**A table of volume per atom, maximum zone-centre phonon frequency without LO shift and minimum optical phonon frequency for crystals of space group Im-3m**

The volume per atom, maximum zone-centre phonon frequency without LO shift and minimum optical phonon frequency in this table came from PET-OMat-S calculations run in UPET, one for each of the 13 crystals of space group Im-3m.

```
crystal     volume per atom (Å³)  max. phonon at Γ, no LO shift (cm⁻¹)  min. optical phonon at Γ (cm⁻¹)
La3YSc4O12                13.403                                   790                           −275.2
TiAl3Ni4                  12.442                                   336                            114.2
MnFe4Co3                  11.340                                   314                            167.9
Al3InNi4                  12.980                                   307                             83.8
Mn3Co5                    11.617                                   300                            158.3
MnNi4Ge3                  12.548                                   247                            −60.0
TiNi4Ge3                  12.946                                   242                            −52.3
Zr4Pt7Ge6                 17.267                                   228                            −87.0
TeS3                      21.115                                   223                            127.1
Co3NiPt4                  13.517                                   222                           −107.6
CoW7                      15.617                                   221                             88.4
PtRu7                     14.493                                   202                           −237.2
Au7Mo                     17.964                                   155                            −29.2
```

When we lined up volume per atom against maximum zone-centre phonon frequency without LO shift, the crystals with a larger volume per atom mostly had a lower maximum zone-centre phonon frequency without LO shift, though not in every case. La3YSc4O12 and Mn3Co5 were among the cases that broke the trend. With 13.403 Å³, La3YSc4O12 had a volume per atom that was larger than the 11.617 Å³ of Mn3Co5, and still its maximum zone-centre phonon frequency without LO shift of 790 cm⁻¹ was higher than the 300 cm⁻¹ of Mn3Co5. We grouped together the 3 crystals that contain manganese. Their volume per atom averaged 11.835 Å³, while the other crystals averaged 15.174 Å³. As we went through the phonon table, we read each negative frequency as an imaginary one. That pointed to a structure that was not stable in this form.